# Crystals that contain sulfur: effective electron mass, effective hole mass and band gap

Here we collect calculated effective electron mass, effective hole mass and band gap for 17 crystals that contain sulfur. The calculations used PBEsol+D3(BJ) and were run in GPAW. We took the structures as relaxed with PBE+D3(BJ) and did not relax them again. No calculation was needed for the mean atomic mass, since it follows from the formula.

<table>
<tr><th>crystal</th><th>electron mass (mₑ)</th><th>hole mass (mₑ)</th><th>band gap (eV)</th><th>mean atomic mass (u)</th></tr>
<tr><td>Bi2Sb2Te2Se3S (R3m)</td><td>0.14</td><td>0.13</td><td>0.43</td><td>119</td></tr>
<tr><td>Bi2SeS2 (Pm)</td><td>0.18</td><td>0.27</td><td>0.45</td><td>112</td></tr>
<tr><td>In2SeS (P-6m2)</td><td>0.09</td><td>0.15</td><td>0.40</td><td>85</td></tr>
<tr><td>GaIn3Se2S2 (P3m1)</td><td>0.09</td><td>0.17</td><td>0.48</td><td>80</td></tr>
<tr><td>Ga4TeSe2S (P3m1)</td><td>0.11</td><td>0.27</td><td>0.51</td><td>75</td></tr>
<tr><td>GaInSeS (P-6m2)</td><td>0.10</td><td>0.19</td><td>0.56</td><td>74</td></tr>
<tr><td>InS (P6_3mc)</td><td>0.12</td><td>0.22</td><td>0.64</td><td>73</td></tr>
<tr><td>Sn4Se3S5 (P3m1)</td><td>0.31</td><td>0.51</td><td>0.50</td><td>73</td></tr>
<tr><td>Ga6In2Se5S3 (P3m1)</td><td>0.12</td><td>0.23</td><td>0.67</td><td>71</td></tr>
<tr><td>Sn2SeS3 (P3m1)</td><td>0.32</td><td>0.59</td><td>0.55</td><td>69</td></tr>
<tr><td>Ga4Se3S (Pm)</td><td>0.12</td><td>0.23</td><td>0.85</td><td>68</td></tr>
<tr><td>Ga3Se2S (Cm)</td><td>0.13</td><td>0.25</td><td>0.95</td><td>67</td></tr>
<tr><td>Sn4SeS7 (P3m1)</td><td>0.33</td><td>0.56</td><td>0.51</td><td>65</td></tr>
<tr><td>Al4TeSe2S (P3m1)</td><td>0.44</td><td>0.31</td><td>0.51</td><td>53</td></tr>
<tr><td>GaS (P6_3mc)</td><td>0.49</td><td>0.37</td><td>1.44</td><td>51</td></tr>
<tr><td>As2S3 (P-1)</td><td>0.58</td><td>1.16</td><td>1.43</td><td>49</td></tr>
<tr><td>AlS (P6_3mc)</td><td>0.55</td><td>0.59</td><td>1.31</td><td>30</td></tr>
</table>

- The effective hole mass is largest for As2S3 (1.16 mₑ) and smallest for Bi2Sb2Te2Se3S (0.13 mₑ).
- The effective hole mass and the effective electron mass tend to go together in this table: a larger effective hole mass usually comes with a larger effective electron mass.
- The trend does not hold for Ga4TeSe2S and Bi2Sb2Te2Se3S. The effective hole mass is 0.27 mₑ for Ga4TeSe2S and 0.13 mₑ for Bi2Sb2Te2Se3S, while the effective electron mass is 0.11 mₑ and 0.14 mₑ respectively, so the effective electron mass of Ga4TeSe2S is smaller.
- Averaged over the 13 crystals that contain selenium, the effective hole mass is 0.30 mₑ. For the remaining crystals the mean is 0.58 mₑ.